## Calculated formation energy and minimum direct gap of crystals that contain hafnium

Listed below are 17 crystals that contain hafnium together with their formation energy and minimum direct gap, as calculated in GPAW at the PBEsol level. The mean atomic mass is simply read off from the formula of each crystal, not obtained from the calculations.

\begin{tabular}{lrrr}
\hline
crystal & mean atomic mass (u) & formation energy (eV/atom) & minimum direct gap (eV) \\
\hline
Zr3HfO8 (Pm-3m) & 48.3 & -3.507 & 3.335 \\
ZrHf2O6 (Immm) & 60.5 & -3.506 & 3.518 \\
Ba3Zr2HfO9 (P4/mmm) & 61.1 & -3.390 & 3.384 \\
BaSr2Hf3O9 (P4/mmm) & 66.1 & -3.382 & 3.850 \\
Sr2ZrHfO6 (Fm-3m) & 54.1 & -3.357 & 3.475 \\
Hf4SnO10 (C2/m) & 66.2 & -3.102 & 2.733 \\
BaMgHfTiO6 (F-43m) & 48.4 & -2.924 & 1.542 \\
Mg2HfTiO6 (Pmm2) & 37.1 & -2.810 & 2.923 \\
HfSnO4 (I4\_1/a) & 60.2 & -2.595 & 3.107 \\
HfSi2GeO8 (I-4m2) & 36.3 & -2.516 & 1.568 \\
HfTiSn2O6 (P4/mmm) & 56.0 & -2.323 & 1.110 \\
Zr3Hf3N8 (R-3m) & 65.8 & -1.676 & 0.782 \\
Hf4SeS7 (R3m) & 84.8 & -1.562 & 0.302 \\
Zr2HfTiS8 (P-42m) & 55.4 & -1.340 & 0.593 \\
Hf3TiS8 (I-42m) & 70.0 & -1.316 & 0.623 \\
ZrHfSe4 (I4\_1/a) & 97.6 & -1.079 & 0.644 \\
ZrHf2SnSe8 (I-42m) & 99.9 & -0.915 & 0.633 \\
\hline
\end{tabular}

The formation energy ranges from -3.507 eV/atom for Zr3HfO8 up to -0.915 eV/atom for ZrHf2SnSe8. As a general trend, a crystal with a higher formation energy tends to have a smaller minimum direct gap. The trend does not hold for BaSr2Hf3O9 and Zr3HfO8. Although the formation energy of BaSr2Hf3O9 is higher (-3.382 eV/atom against -3.507 eV/atom), its minimum direct gap of 3.850 eV is larger than the 3.335 eV of Zr3HfO8. Averaged over the 11 crystals that contain oxygen, the formation energy is -3.037 eV/atom. For the remaining crystals it is -1.315 eV/atom.